Calculations with PBE in VASP gave the volume per atom and net spin moment per atom outside the frozen 4f shells shown here. The set covers 12 crystals that contain rhenium.

| crystal | volume per atom (Å³) | net moment per atom, without frozen 4f (μB) |
|---|---|---|
| Ho9VRe3Pb (P6_3/mmc) | 24.90 | 0.000 |
| SmFeRe3Ge2 (Pnnm) | 16.80 | 0.126 |
| PrCrRe3Si2 (Pnnm) | 16.63 | 0.000 |
| Ho2Ni5Re4 (Ibam) | 15.10 | 0.000 |
| NdFe10Re2 (Immm) | 13.39 | 1.494 |
| PrFe6Ni4Re2 (Immm) | 13.31 | 1.153 |
| SmFe10Re2 (Immm) | 13.29 | 1.481 |
| TbFe10Re2 (Immm) | 13.14 | 1.463 |
| DyFe10Re2 (Immm) | 13.10 | 1.459 |
| ErFe10Re2 (Immm) | 13.03 | 1.451 |
| TmFe10Re2 (Immm) | 13.00 | 1.447 |
| TbFe11Re (Imm2) | 12.90 | 1.648 |

A larger net spin moment per atom outside the frozen 4f shells usually goes with a smaller volume per atom in this table. The trend fails for NdFe10Re2 against TmFe10Re2. Net spin moment per atom outside the frozen 4f shells: 1.494 μB and 1.447 μB. Volume per atom: 13.39 Å³ and 13.00 Å³. The volume per atom of NdFe10Re2 is larger despite the larger net spin moment per atom outside the frozen 4f shells. Mean net spin moment per atom outside the frozen 4f shells: 1.302 μB for the 9 crystals that contain iron, 0.000 μB for the others.